Films with (100) faces: work function and density of states near the Fermi level

We calculated the work function and density of states near the Fermi level of 8 films with (100) faces. The method was PBEsol, and the program was CP2K. We did not relax the structures again. They had been relaxed with PBE before.

```
crystal,crystal structure,film,work function (eV),DOS within 0.2 eV of the Fermi level (states/eV per atom)
Hf4CdPt(100),C2/m,17.3 Å,4.204,0.99
WMoSi4(100),C2/m,7.9 Å,4.569,0.56
NbMoSi4(100),Cmmm,6.9 Å,4.337,0.76
WAs2(100),C2/m,16.0 Å,4.658,0.58
Nb2TeC(100),Imm2,4.8 Å,4.042,0.62
WSiGe(100),–,"8 Å, Ge at the surface",4.872,0.56
TiPtSi2(100),Pmn2_1,7.1 Å,3.848,0.61
IrMo(100),Pmma,11.1 Å,5.002,0.87
```

IrMo(100) has the largest work function in the table, 5.002 eV. TiPtSi2(100) has the smallest, 3.848 eV. In this table, the density of states near the Fermi level and the work function show no clear relation. Of the crystals here, 3 contain tungsten. For them the mean work function is 4.700 eV, against 4.287 eV for the others.